**Calculated elastic constant C33, volume per atom, elastic constant C13 and elastic constant C11 of crystals of space group I4/mmm**

Using UPET with PET-OMat-S, the elastic constant C33, volume per atom, elastic constant C13 and elastic constant C11 were calculated for each of 11 crystals of space group I4/mmm, and the table records the results.

| crystal | C33 (GPa) | volume per atom (Å³) | C13 (GPa) | C11 (GPa) |
|---|---|---|---|---|
| Hf5C2N3 | 503.74 | 12.021 | 108.34 | 449 |
| Mg2ZnN2 | 334.84 | 12.207 | 45.86 | 239 |
| Ni2Mo | 367.26 | 12.409 | 172.97 | 190 |
| ScFe5Sn2C2 | 194.36 | 12.536 | -14.49 | 236 |
| Co2Rh2Ru | 293.89 | 12.836 | 137.63 | 400 |
| TaNiGe2 | 208.67 | 15.075 | 101.84 | 149 |
| ThFe2 | 147.80 | 19.299 | 53.69 | 97 |
| Mg2CdSn2S5 | 89.88 | 21.701 | 25.62 | 103 |
| ZrIn8 | 44.90 | 25.559 | 33.12 | 22 |
| Ba2HfSe2S2 | 90.49 | 29.266 | 25.10 | 112 |
| Ca | 18.83 | 42.063 | 14.68 | 13 |

When the crystals were compared by elastic constant C33 and by volume per atom, a higher elastic constant C33 was mostly matched by a smaller volume per atom. Comparing Ni2Mo with Mg2ZnN2 gave a counterexample. The elastic constant C33 of Ni2Mo, 367.26 GPa, was higher than that of Mg2ZnN2, 334.84 GPa, whereas its volume per atom, 12.409 Å³, was larger than the 12.207 Å³ found for Mg2ZnN2. The largest volume per atom in the table belonged to Ca, at 42.063 Å³, while Hf5C2N3 had the smallest volume per atom, at 12.021 Å³.

The calculations said nothing about whether every one of these crystals can be synthesised. Some are known only as predictions.